**Properties of crystals that contain cobalt: net spin moment per atom, degree of spin polarisation near the Fermi level and Fermi velocity**

This table gives calculated net spin moment per atom, degree of spin polarisation near the Fermi level and Fermi velocity for 9 crystals that contain cobalt. The calculations used optB88-vdW and were run in VASP. The calculations start from structures previously relaxed with PBE. No calculation is involved in the mean atomic mass, which is obtained from the formula of each crystal.

<table>
<tr><th>crystal</th><th>net moment per atom (μB)</th><th>degree of spin polarisation (%)</th><th>mean Fermi velocity (×10⁵ m/s)</th><th>mean atomic mass (u)</th></tr>
<tr><td>MnFe2Co (Imm2)</td><td>2.0</td><td>26</td><td>2.6</td><td>56.39</td></tr>
<tr><td>FeCo2 (CdI2 type)</td><td>1.9</td><td>63</td><td>2.9</td><td>57.90</td></tr>
<tr><td>MnCoNi2 (F-43m)</td><td>1.5</td><td>52</td><td>1.4</td><td>57.81</td></tr>
<tr><td>FeCoNi2 (F-43m)</td><td>1.4</td><td>70</td><td>2.1</td><td>58.04</td></tr>
<tr><td>MnCoRu2 (Imm2)</td><td>1.1</td><td>3</td><td>2.6</td><td>79.00</td></tr>
<tr><td>CoNi2Ru (F-43m)</td><td>0.9</td><td>3</td><td>1.7</td><td>69.35</td></tr>
<tr><td>CoNi2Pd (F-43m)</td><td>0.8</td><td>75</td><td>2.2</td><td>70.68</td></tr>
<tr><td>CoNiCu (Fmm2)</td><td>0.7</td><td>73</td><td>2.5</td><td>60.39</td></tr>
<tr><td>CoIrRu (Imm2)</td><td>0.2</td><td>14</td><td>3.7</td><td>117.41</td></tr>
</table>

Separating the 3 crystals that contain ruthenium from the rest gives mean degree of spin polarisation near the Fermi level values of 7 % and 60 % respectively. The degree of spin polarisation near the Fermi level and the mean atomic mass of these crystals show no evident connection.